### Computed density and mean nearest-neighbour distance, crystals of space group P3m1

This table holds the density and mean nearest-neighbour distance of 11 crystals of space group P3m1, calculated with PBE in CP2K 2026.2. Mean atomic mass is taken from the formula and is not an output of the runs.

```
crystal    density (g/cm³)  mean atomic mass (u)  mean nearest-neighbour distance (Å)
ZrHfMo4N6             9.53                    61                               2.2036
TaBC2                 8.64                    54                               1.8546
TaNbP2                7.09                    84                               2.4247
AlIn3N4               5.97                    53                               2.0772
InBN2                 5.87                    38                               1.7208
NbBC2                 5.14                    32                               1.8484
Zn7CdS8               4.09                    52                               2.3695
VBC2                  3.96                    21                               1.7699
TiSiC2                3.52                    25                               1.9393
Si2Ge                 3.32                    43                               2.3910
Al2GaAsP2             3.30                    43                               2.4034
```

ZrHfMo4N6 has the highest density in the table, 9.53 g/cm³, and Al2GaAsP2 has the lowest density, 3.30 g/cm³. On the whole, the density is higher where the mean atomic mass is higher. I note Al2GaAsP2 against VBC2 as an exception: the mean atomic mass is 43 u vs. 21 u, so the mean atomic mass of Al2GaAsP2 is higher, while its density, 3.30 g/cm³, is lower than the 3.96 g/cm³ I get for VBC2. The larger volume per atom of Al2GaAsP2, 21.8 Å³ against 9.0 Å³ for VBC2, makes it the less dense crystal, even with its heavier atoms. Density is mean atomic mass over volume per atom, so nothing else is needed to explain this. Taking only the 3 crystals that contain nitrogen, I get a mean density of 7.12 g/cm³, against 4.88 g/cm³ for all other entries.